## The minimum direct gap and electron affinity of sheets that contain iodine

The following table gives the minimum direct gap and electron affinity of 7 sheets that contain iodine. Every value in it was calculated with PBE+D3(BJ) in VASP 6.6.1.

```json
[
  {"crystal": "InAgI4", "form": "3 layers", "minimum direct gap (eV)": 0.681, "electron affinity (eV)": 5.0},
  {"crystal": "BiIO", "form": "single layer", "minimum direct gap (eV)": 1.999, "electron affinity (eV)": 4.7},
  {"crystal": "AlCuI4", "form": "single layer", "minimum direct gap (eV)": 0.801, "electron affinity (eV)": 4.2},
  {"crystal": "BiI3", "form": "4 layers", "minimum direct gap (eV)": 2.414, "electron affinity (eV)": 4.0},
  {"crystal": "CdI2", "form": "single layer", "minimum direct gap (eV)": 2.657, "electron affinity (eV)": 3.8},
  {"crystal": "MgI2", "form": "3 layers", "minimum direct gap (eV)": 3.894, "electron affinity (eV)": 2.7},
  {"crystal": "Li4I2O", "form": "single layer", "minimum direct gap (eV)": 4.641, "electron affinity (eV)": 1.5}
]
```

Of the crystals in the table, Li4I2O has the largest minimum direct gap (4.641 eV) and InAgI4 the smallest (0.681 eV). As a rough rule, the larger the minimum direct gap, the smaller the electron affinity, with some exceptions. Compare BiIO and AlCuI4. The minimum direct gap is 1.999 eV for BiIO and 0.801 eV for AlCuI4, the electron affinity 4.7 eV and 4.2 eV. Here the crystal with the larger minimum direct gap has the larger electron affinity, contrary to the trend.